For 8 films with (0001) faces, the surface energy, electron affinity, ionisation energy and minimum direct gap were calculated with PBE using VASP and are given below.

```
crystal,crystal structure,film,surface energy (J/m²),electron affinity (eV),ionisation energy (eV),minimum direct gap (eV)
Lu2O3(0001),P-3m1,5.8 Å,0.745,3.01,6.619,3.89
GeO2(0001),P3_121,11.6 Å,0.426,5.04,8.306,3.51
MgSiO3(0001),R-3,4.6 Å,1.026,1.29,4.486,3.37
MgSnO3(0001),R-3,14.3 Å,0.850,3.36,6.112,2.85
AlGaO3(0001),R-3,4.5 Å,1.006,3.20,5.845,2.64
Y2O3(0001),R-3c,12.7 Å,1.358,1.19,3.427,2.34
Rh2S3(0001),R-3c,10.6 Å,0.964,4.83,5.203,0.52
Rh2O3(0001),R-3c,14.0 Å,1.188,4.50,4.961,0.46
```

In most cases, the ionisation energy is lower where the surface energy is higher. Compared with Rh2S3(0001), AlGaO3(0001) has a higher surface energy, 1.006 J/m² against 0.964 J/m², and nevertheless a higher ionisation energy, 5.845 eV against 5.203 eV. At the extremes of surface energy lie Y2O3(0001), with 1.358 J/m², and GeO2(0001), with 0.426 J/m².